Calculated ionisation energy and band gap of films that contain selenium

The table below gathers 6 films that contain selenium and gives their ionisation energy and band gap, all calculated with LDA in SIESTA 5.4.2. All values refer to crystal structures that were relaxed beforehand with HSE06.

| crystal | crystal structure | film | ionisation energy (eV) | band gap (eV) |
|---|---|---|---|---|
| Zn2Cd2SeS3(11-20) | R3m | 8.0 Å | 6.0 | 1.91 |
| SnPb4TeSe4(010) | R3m | 8.7 Å | 4.7 | 0.92 |
| ZnInAsSe(11-20) | R3m | 16.7 Å | 5.3 | 0.80 |
| Mg2CdSe3(010) | Cc | 12.7 Å | 6.3 | 2.12 |
| MgSnPbSe3(11-20) | P3m1 | 6.2 Å | 4.7 | 0.46 |
| CdSn4Se5(110) | I4/m | 13.2 Å | 4.5 | 0.48 |

Of all the crystals listed, Mg2CdSe3(010) has the largest band gap, namely 2.12 eV, and MgSnPbSe3(11-20) the smallest, namely 0.46 eV. There is a general trend linking the two properties. Crystals whose ionisation energy is higher mostly have a band gap that is larger too. Not every crystal follows suit. Although ZnInAsSe(11-20) exceeds SnPb4TeSe4(010) in ionisation energy, with 5.3 eV against 4.7 eV, its band gap of 0.80 eV is smaller than that of SnPb4TeSe4(010), which is 0.92 eV. Averaged over the 3 crystals that contain tin, the band gap comes to 0.62 eV. The remaining crystals average 1.61 eV.